# Calculated maximum atomic spin moment and gap between filled and empty levels of antimony-doped crystals that contain oxygen

The table lists maximum atomic spin moment and gap between filled and empty levels for 9 antimony-doped crystals that contain oxygen. All values were obtained from HSE06@PBE calculations in GPAW. Prior to these calculations, the geometries were relaxed using PBEsol.

| crystal | crystal structure | defect | max. spin moment of an atom (μB) | gap between filled and empty levels (eV) |
|---|---|---|---|---|
| Na2GeO3 | Cmc2_1 | Sb-doped, cell of 36 atoms | 0.15 | 1.186 |
| HfSi2SnO8 | I-4m2 | Sb-doped, cell of 36 atoms | 0.19 | 1.272 |
| K2HgO2 | I4/mmm | Sb-doped, cell of 25 atoms | 0.17 | 1.280 |
| SiGeSn2O8 | C2 | Sb-doped, cell of 24 atoms | 0.19 | 1.295 |
| Si3GeO8 | P-4 | Sb-doped, cell of 24 atoms | 0.19 | 1.386 |
| SiGeN2O | Cm | Sb-doped, cell of 30 atoms | 0.19 | 1.425 |
| GeO2 | P4_12_12 | Sb-doped, cell of 24 atoms | 0.18 | 1.445 |
| SiO2 | C2/c | Sb-doped, cell of 24 atoms | 0.22 | 1.631 |
| Si2SnO6 | C2 | Sb-doped, cell of 36 atoms | 0.20 | 1.741 |

Across the set, gap between filled and empty levels spans 1.186 eV (Sb-doped Na2GeO3) to 1.741 eV (Sb-doped Si2SnO6). Crystals with a larger maximum atomic spin moment tend to have a larger gap between filled and empty levels as well. For Sb-doped HfSi2SnO8 and Sb-doped GeO2, the trend is reversed: 0.19 μB against 0.18 μB in maximum atomic spin moment, but 1.272 eV against 1.445 eV in gap between filled and empty levels, so the gap between filled and empty levels of Sb-doped HfSi2SnO8 is smaller. Among the 6 crystals that contain silicon, the mean gap between filled and empty levels is 1.458 eV. For all others it is 1.304 eV.